Below are 9 crystals of the CsCl type with their Young's modulus, mean nearest-neighbour distance and elastic constant C11. We computed them with optB88-vdW, using SIESTA. Mean atomic masses come from the formulas, not from the calculations.

```
crystal  mean atomic mass (u)  Young's modulus (GPa)  mean nearest-neighbour distance (Å)  C11 (GPa)
ZnNi                       62                 116.46                               2.4912     178.86
AlRu                       64                 260.16                               2.6164     303.89
TiRu                       74                 276.20                               2.6707     419.14
NiSn                       89                  32.59                               2.7689     157.81
MgAg                       66                  79.65                               2.8769      84.87
LiMg                       16                  48.47                               2.9710      40.18
LaAg                      123                  48.04                               3.2871      74.69
LaCd                      126                  50.57                               3.3776      61.28
LaIn                      127                  51.18                               3.4283      61.40
```

Crystals with a higher elastic constant C11 mostly have a higher Young's modulus as well. Compare NiSn and LaCd. NiSn has a higher elastic constant C11 (157.81 GPa, against 61.28 GPa for LaCd), but a lower Young's modulus (32.59 GPa, against 50.57 GPa). TiRu has the highest Young's modulus, at 276.20 GPa. NiSn has the lowest Young's modulus, at 32.59 GPa.